The entries of the following table give the formation energy, volume per atom and density of 18 crystals that contain indium, as computed with vdW-DF-C09 in SIESTA 5.4.2. The mean atomic mass given in the table is not a calculated result but follows directly from the chemical formula.

| crystal | structure | formation energy (eV/atom) | mean atomic mass (u) | volume per atom (Å³) | density (g/cm³) |
|---|---|---|---|---|---|
| InSb3Te5Se | Pm | -0.200 | 119.71 | 31.12 | 6.387 |
| GaIn4Sb5 | I-4 | -0.063 | 113.78 | 34.04 | 5.551 |
| GaInAg7Au | Pm | -0.002 | 113.66 | 17.34 | 10.882 |
| GaIn7WSe7 | P3m1 | -0.167 | 100.63 | 26.84 | 6.226 |
| ZrGaIn7Se7 | P3m1 | -0.393 | 94.84 | 27.80 | 5.666 |
| In3Ni8Bi | P-6m2 | 0.071 | 85.25 | 14.04 | 10.082 |
| AlInSbAs | R3m | -0.149 | 84.62 | 29.09 | 4.830 |
| GaIn4As3P2 | R3m | -0.203 | 81.57 | 26.67 | 5.079 |
| AlGaIn2Se6 | P-6m2 | -0.508 | 80.02 | 24.83 | 5.351 |
| GaIn3SbP3 | Pm | -0.115 | 78.61 | 26.77 | 4.876 |
| GaIn3As2N2 | R3m | -0.017 | 74.01 | 20.66 | 5.947 |
| NbInP2Br2 | P2/m | -0.337 | 71.58 | 24.27 | 4.896 |
| YIn2N3 | Immm | -0.796 | 60.09 | 13.43 | 7.431 |
| NbInP2Cl2 | P2/m | -0.452 | 56.76 | 21.42 | 4.401 |
| AlGaIn2S6 | P-6m2 | -0.880 | 51.87 | 21.16 | 4.070 |
| Al3In3P2N4 | Cm | -0.550 | 45.28 | 15.81 | 4.755 |
| InF3 | ReO3 type | -2.451 | 42.95 | 18.23 | 3.912 |
| NbInSi2O8 | I-4m2 | -2.597 | 32.66 | 10.74 | 5.049 |

Of the crystals listed, GaInAg7Au has the highest density (10.882 g/cm³), while the lowest density belongs to InF3 (3.912 g/cm³). On the whole, the mean atomic mass follows the density, with crystals of higher density mostly showing a higher mean atomic mass. The trend does not hold for every pair. For YIn2N3 the density is 7.431 g/cm³, higher than the 4.830 g/cm³ of AlInSbAs, but the mean atomic mass of YIn2N3 is 60.09 u, which is lower than the 84.62 u found for AlInSbAs. Although the atoms of AlInSbAs are heavier than those of YIn2N3, AlInSbAs is the less dense of the two. This is because its volume per atom is larger, 29.09 Å³ compared with 13.43 Å³, and density is mean atomic mass divided by volume per atom. A further exception is found in In3Ni8Bi and GaIn4Sb5. With 10.082 g/cm³, In3Ni8Bi has a higher density than GaIn4Sb5, which has 5.551 g/cm³, but the mean atomic mass of In3Ni8Bi, 85.25 u, is lower than the 113.78 u of GaIn4Sb5. GaIn4Sb5 is less dense than In3Ni8Bi even though its atoms are heavier. The reason is that they take up more room, with a volume per atom of 34.04 Å³ against 14.04 Å³. Since density is the mean atomic mass divided by the volume per atom, the extra room more than offsets the extra mass. Whether all of these crystals can be made is not something calculations of this kind can show, and some exist only on paper.